What follows is a table of 14 crystals that contain aluminium with their effective electron mass and minimum direct gap, each value calculated with rSCAN in VASP 6.6.1. For the structures, I took the ones previously relaxed with PBEsol.

\begin{tabular}{lrrr}
\hline
crystal & structure & electron mass (mₑ) & minimum direct gap (eV) \\
\hline
La5AlO9 & R3 & 3.211 & 4.4 \\
YScAl2O6 & Fm-3m & 0.706 & 2.1 \\
LaYAl2O6 & I-42m & 0.639 & 4.2 \\
LaYAl2O6 & Fm-3m & 0.508 & 3.6 \\
ScAl2BiO6 & P-3m1 & 0.458 & 2.9 \\
ScAlGaInO6 & R3 & 0.361 & 3.8 \\
Al2InAsP2 & P3m1 & 0.344 & 1.6 \\
Al2Ga3N5 & Imm2 & 0.240 & 3.1 \\
AlGa2Sb2P & I-4m2 & 0.195 & 0.9 \\
Al2Ga3Sb5 & Imm2 & 0.134 & 0.9 \\
Al2Ga3As5 & Imm2 & 0.090 & 1.5 \\
Al3Ga3InAs7 & Cm & 0.085 & 1.3 \\
Al3Ga4As7 & R3m & 0.081 & 1.3 \\
Al3Ga4Sb7 & R3m & 0.052 & 0.7 \\
\hline
\end{tabular}

The largest effective electron mass belongs to La5AlO9 and the smallest effective electron mass belongs to Al3Ga4Sb7, with values of 3.211 mₑ and 0.052 mₑ. The minimum direct gap and the effective electron mass broadly go together here, so that a larger minimum direct gap usually comes with a larger effective electron mass. An example that does not follow the pattern is ScAlGaInO6, whose minimum direct gap of 3.8 eV exceeds the 2.1 eV of YScAl2O6, while the effective electron mass of ScAlGaInO6 (0.361 mₑ) is smaller than that of YScAl2O6 (0.706 mₑ). Al2Ga3As5 and AlGa2Sb2P go against it too, since Al2Ga3As5 has the larger minimum direct gap (1.5 eV against 0.9 eV) and yet its effective electron mass is smaller than that of AlGa2Sb2P (0.090 mₑ against 0.195 mₑ). The mean effective electron mass is 1.453 mₑ for the 3 crystals that contain lanthanum and 0.250 mₑ for all the others.

Calculations of this kind don't show whether all of these crystals can actually be made, and some of them exist only on paper.